# Crystals of three elements: effective electron mass and minimum direct gap

The following table gathers 17 crystals of three elements, together with their effective electron mass and minimum direct gap as calculated at the LAK level in VASP 6.6.1. The crystal structures used here had been relaxed beforehand with r2SCAN. The mean atomic mass is included for comparison. It follows from the formula rather than from any calculation.

```
crystal	structure	electron mass (mₑ)	mean atomic mass (u)	minimum direct gap (eV)
Zr2HfS6	P-3m1	0.6	61.48	0.75
MgHg3S4	Pm	0.1	94.29	0.85
Cd7HgSe8	P3m1	0.1	101.20	0.89
AlIn3N4	Pm	0.1	53.43	1.06
HfSi4C5	R3m	0.5	35.09	1.62
InAlN2	Cm	0.2	42.45	1.93
CsScSe2	R-3m	0.5	83.95	2.50
Al7GaP8	Pm	0.3	31.65	2.57
Ba2CdO3	Pnma	0.4	72.51	2.80
CsLaSe2	R-3m	0.6	107.44	2.90
MgZnSe2	Cm	0.2	61.91	3.04
CdAl2O4	spinel	0.3	32.91	3.64
ZrSi3O8	Immm	1.0	25.29	3.92
HfSiO4	I4_1md	1.4	45.10	4.11
ZrHf3O8	R-3m	1.4	62.89	4.35
TiGeO4	P312	2.1	30.75	4.77
Y3AlO6	R-3	2.2	38.97	5.33
```

Of all the crystals here, Y3AlO6 has the largest minimum direct gap (5.33 eV), while Zr2HfS6 has the smallest (0.75 eV). If you plot the minimum direct gap against the effective electron mass, most points follow a rising trend, so a larger effective electron mass usually means a larger minimum direct gap. Not every pair follows the trend. Compare Zr2HfS6 and MgZnSe2: the effective electron mass is 0.6 mₑ for Zr2HfS6 and 0.2 mₑ for MgZnSe2, while the minimum direct gap is 0.75 eV and 3.04 eV, so here the minimum direct gap is smaller for the crystal whose effective electron mass is larger. Grouping the crystals gives the following means for the minimum direct gap: 4.13 eV for the 7 that contain oxygen, and 1.81 eV for the remainder.